The surface energy and mean nearest-neighbour distance in this table were calculated for 18 films that contain sulfur with PET-OMAD-S+D3(BJ). The calculations were run in UPET.

| crystal | crystal structure | film | surface energy (J/m²) | mean nearest-neighbour distance (Å) |
|---|---|---|---|---|
| MgS(001) | rock salt | 12.9 Å | 0.80 | 2.527 |
| Hg3TeS2(11-20) | P3m1 | 8.5 Å | 0.35 | 2.519 |
| SrSnS3(010) | Pnma | 3.9 Å | 0.57 | 2.485 |
| Cd2SeS(110) | I-42d | 4.2 Å | 0.53 | 2.477 |
| ReTeS(001) | F-43m | 5.0 Å | 1.03 | 2.430 |
| Zn2Cd2TeS3(11-20) | P3m1 | 6.1 Å | 0.49 | 2.370 |
| Mg4CdS5(100) | I-4m2 | 4.0 Å | 0.71 | 2.369 |
| ZnCdHgS3(010) | Imm2 | 4.0 Å | 0.53 | 2.346 |
| Zn3Se2S(100) | Cmc2_1 | 17.6 Å | 0.64 | 2.329 |
| AlAgSeS(010) | Cc | 12.2 Å | 0.68 | 2.328 |
| Zn5TeSeS3(010) | Imm2 | 3.9 Å | 0.59 | 2.296 |
| GaCuTeS(11-20) | R3m | 6.0 Å | 0.62 | 2.295 |
| Zn2SeS(11-20) | P3m1 | 5.8 Å | 0.68 | 2.293 |
| CuInS2(110) | I-42d | 9.7 Å | 0.76 | 2.280 |
| TiCu4S4(001) | I-42m | 10.5 Å | 0.70 | 2.261 |
| ZnS(11-20) | wurtzite | 5.7 Å | 0.77 | 2.257 |
| Al2CS(11-20) | R3m | 6.9 Å | 1.58 | 1.986 |
| BaCSNCl(010) | P2_1/m | 6.9 Å | 0.47 | 1.956 |

MgS(001) shows the largest mean nearest-neighbour distance in the table (2.527 Å), while the smallest belongs to BaCSNCl(010) (1.956 Å). No clear connection between the surface energy and the mean nearest-neighbour distance can be seen among these crystals.